Calculated volume per atom and Young's modulus for crystals of three elements

We calculated the volume per atom and Young's modulus of 16 crystals of three elements with PBEsol, using GPAW. The results are listed below.

| crystal | structure | volume per atom (Å³) | Young's modulus (GPa) |
|---|---|---|---|
| Sc3HfN4 | Pm-3m | 11.1 | 442.56 |
| HfSiS | P4/nmm | 16.3 | 248.61 |
| VRuN | P4/nmm | 10.3 | 451.98 |
| BaSiF6 | R-3m | 13.1 | 77.42 |
| Na3SbS4 | I-43m | 22.4 | 15.14 |
| TiTaAl6 | Cmmm | 15.6 | 240.92 |
| In2SnF6 | Fm-3m | 17.5 | 15.98 |
| Ba2TiO4 | I4/mmm | 15.1 | 152.58 |
| Si2GeC | I2_12_12_1 | 15.3 | 218.36 |
| Zn4TeSe3 | P-43m | 23.7 | 71.73 |
| AlNiCu | Imm2 | 11.8 | 143.22 |
| TiTaGe2 | R-3m | 17.2 | 137.87 |
| AlInSe2 | Pmn2_1 | 23.8 | 53.13 |
| SnPb3S4 | Pm-3m | 25.2 | 81.90 |
| Sr3BiN | Pm-3m | 27.8 | 93.61 |
| NbMoSi4 | Cmmm | 13.9 | 377.01 |

Of all entries, VRuN has the highest Young's modulus (451.98 GPa) and Na3SbS4 the lowest Young's modulus (15.14 GPa). The Young's modulus and the volume per atom tend to move in opposite directions: a higher Young's modulus usually comes with a smaller volume per atom. The tendency does not hold for HfSiS and BaSiF6. Although HfSiS has a higher Young's modulus (248.61 GPa against 77.42 GPa), its volume per atom of 16.3 Å³ is larger than the 13.1 Å³ of BaSiF6. For the 3 entries that contain nitrogen, the mean Young's modulus comes to 329.38 GPa. The other entries average 141.07 GPa.